All values in the table are calculated. They cover the bulk modulus, formation energy, Young's modulus and longitudinal speed of sound of 9 crystals that contain lithium and come from PBE runs in VASP 6.6.1.

```
crystal      structure  bulk modulus (GPa)  formation energy (eV/atom)  Young's modulus (GPa)  longitudinal speed of sound (km/s)
LiPSe2            C2/m                17.6                     -0.4986                  30.04                                3.03
LiAlTe2           R-3m                36.5                     -0.6040                  60.42                                3.78
NaLiMgC2O6          R3                49.6                     -1.9450                  75.07                                6.03
Li4MgHg3         Im-3m                31.0                     -0.3152                  42.20                                2.69
Li2ClF          P4/mmm                41.3                     -2.2387                  65.50                                5.97
Na2LiAlF6        Fm-3m                57.8                     -3.1440                  84.25                                5.95
Li2TaNbO6         Pmm2               118.7                     -2.6079                 159.91                                6.36
CaLi2MgP2O8        P-3                92.1                     -2.6223                 119.26                                7.19
LiMgP             Pnma                58.5                     -0.7133                  95.52                                7.13
```

The longitudinal speed of sound ranges from 2.69 km/s for Li4MgHg3 to 7.19 km/s for CaLi2MgP2O8. Crystals with a higher longitudinal speed of sound tend to have a higher Young's modulus as well. The tendency does not hold for LiPSe2 against Li4MgHg3: the longitudinal speed of sound is higher for LiPSe2 (3.03 km/s against 2.69 km/s), whereas its Young's modulus is lower (30.04 GPa against 42.20 GPa). Of the crystals listed, 3 contain oxygen. Their mean longitudinal speed of sound is 6.53 km/s, compared with 4.76 km/s for the rest.